### Calculated band gap and formation energy of crystals of four elements

In VASP, with HSE06, the band gap and formation energy were calculated for 19 crystals of four elements, and the table reports the results. From the formula alone follows the mean atomic mass, which is therefore not a calculated quantity.

```
crystal	band gap (eV)	mean atomic mass (u)	formation energy (eV/atom)
Cs2Pb2I3Br3 (Pmc2_1)	3.42	130.1	-1.33
InHgPSe (R3m)	0.63	106.3	-0.33
Zn4CdTe4Se (Imm2)	1.90	96.3	-0.64
Cd3Hg2SeS4 (I-4m2)	1.04	94.6	-0.55
CdAu2SnS4 (I-42m)	0.31	94.2	-0.25
Ga2Ag2TeSe3 (C2)	1.33	90.0	-0.53
BaSrPb2O6 (Imm2)	0.89	73.5	-1.73
InCdPS (R3m)	1.60	72.6	-0.53
ZnGa4As4S (R3m)	1.49	67.6	-0.55
Ba2ZrHfO6 (P4/mmm)	4.84	64.0	-3.52
ScAg2AsS4 (P2/m)	0.84	58.0	-0.70
AlGaTeS2 (P4_3)	3.25	57.7	-0.84
AlGaAg2S4 (I-42m)	2.24	55.1	-0.73
Ba2ZrGeO6 (P4/mmm)	3.49	53.5	-2.84
La2ScInO6 (C2/m)	5.75	53.4	-3.17
Ba2ZrTiO6 (Fm-3m)	3.90	51.0	-3.38
ZrGe2SnO6 (P4/mmm)	2.52	45.1	-1.53
Lu3Si5N9O (Pbcm)	4.08	44.9	-1.68
Na4P3C4N (Amm2)	3.37	20.6	0.44
```

The formation energy ranges from -3.52 eV/atom for Ba2ZrHfO6 to 0.44 eV/atom for Na4P3C4N. Taken over the whole table, a smaller band gap is mostly found together with a higher formation energy.

Compare Na4P3C4N and BaSrPb2O6. Although the formation energy of Na4P3C4N is higher (0.44 eV/atom against -1.73 eV/atom), its band gap (3.37 eV) is larger than the 0.89 eV of BaSrPb2O6. On average, the formation energy is -2.87 eV/atom for the 4 crystals that contain barium and -0.86 eV/atom for the rest.